This entry gives the calculated density of states near the Fermi level and defect formation energy for 13 point defects in crystals that contain strontium, obtained with PBEsol in VASP.

| crystal | crystal structure | defect | DOS within 0.4 eV of the Fermi level (states/eV per atom) | defect formation energy (eV) |
|---|---|---|---|---|
| SrGeO3 | cubic perovskite | Sr vacancy, cell of 39 atoms | 0.326 | 8.74 |
| Sr2VO4 | I4/mmm | V interstitial, cell of 36 atoms | 0.300 | 4.62 |
| Sr3Fe2CuO6 | P4/mmm | O vacancy (next to 2 Fe), cell of 47 atoms | 0.452 | 4.48 |
| SrZn13 | Fm-3c | Zn interstitial, cell of 29 atoms | 0.218 | 2.90 |
| Sr2Cd5Pt5 | Amm2 | Sr vacancy, cell of 35 atoms | 0.392 | 2.66 |
| SrCd | CsCl type | Sr vacancy, cell of 31 atoms | 0.765 | 2.08 |
| SrAg2Si2 | I4/mmm | Si vacancy, cell of 24 atoms | 0.352 | 1.65 |
| SrPtSb | P-6m2 | Sb-on-Pt antisite, +0.75% biaxial strain in the (0001) plane, cell of 24 atoms | 0.440 | 1.12 |
| Ba3Sr | Fm-3m | Ba vacancy (next to 8 Ba), cell of 31 atoms | 1.477 | 0.95 |
| Sr4LiMg | I422 | Sr-on-Mg antisite, cell of 24 atoms | 1.189 | 0.69 |
| SrIr2 | cubic Laves | N interstitial, cell of 25 atoms | 0.793 | 0.12 |
| SrCuO2 | Cmcm | Li interstitial, cell of 33 atoms | 0.199 | -0.94 |
| SrAl4 | I4/mmm | N interstitial, cell of 26 atoms | 0.266 | -1.12 |

Of all entries, the Sr vacancy in SrGeO3 has the highest defect formation energy (8.74 eV) and the N interstitial in SrAl4 the lowest defect formation energy (-1.12 eV). In these crystals, the defect formation energy does not follow the density of states near the Fermi level in any clear way. Among the crystals that contain oxygen, 4 in number, the defect formation energy averages 4.23 eV. Among the rest it averages 1.23 eV.